### Computed mean nearest-neighbour distance, transverse speed of sound and Poisson's ratio of crystals that contain yttrium

The values of mean nearest-neighbour distance, transverse speed of sound and Poisson's ratio in the table come from PBE calculations in the unnamed code on 17 crystals that contain yttrium.

| crystal | structure | mean nearest-neighbour distance (Å) | transverse speed of sound (km/s) | Poisson's ratio |
|---|---|---|---|---|
| YPb3 | Cu3Au type | 3.464 | 1.0 | 0.4076 |
| YTiO3 | cubic perovskite | 2.103 | 3.3 | 0.3620 |
| Y2O3 | P-3m1 | 2.280 | 2.8 | 0.3618 |
| YInB2N4 | Cm | 1.685 | 2.7 | 0.3284 |
| YGaIn2O6 | R3 | 2.084 | 3.0 | 0.3259 |
| YHF | half-Heusler | 2.348 | 2.8 | 0.3222 |
| Cs2LaYZn2Te6 | C2/m | 2.977 | 1.2 | 0.3006 |
| Y2AlIn5 | I4/mmm | 3.240 | 2.0 | 0.2973 |
| YCoO3 | Pnma | 2.004 | 3.9 | 0.2958 |
| YGaO3 | R3c | 2.021 | 3.3 | 0.2899 |
| YPtSb | half-Heusler | 2.866 | 2.2 | 0.2895 |
| YSc3GaN5 | R3m | 2.259 | 4.5 | 0.2700 |
| Y4Ni3PtSb4 | P-43m | 2.777 | 2.6 | 0.2607 |
| YTaGa6 | I4mm | 2.831 | 2.6 | 0.2363 |
| YAl3N4 | Cmmm | 2.094 | 5.4 | 0.2322 |
| YSc4AlN6 | Cm | 2.187 | 5.3 | 0.2169 |
| YSc4N5 | I4/mmm | 2.228 | 5.6 | 0.1934 |

Where the transverse speed of sound is higher, the mean nearest-neighbour distance is usually smaller. One exception involves YSc3GaN5 and YInB2N4. The transverse speed of sound of YSc3GaN5 is higher (4.5 km/s against 2.7 km/s), but its mean nearest-neighbour distance is larger (2.259 Å against 1.685 Å). YPb3 shows the largest mean nearest-neighbour distance in the table (3.464 Å), while YInB2N4 shows the smallest (1.685 Å).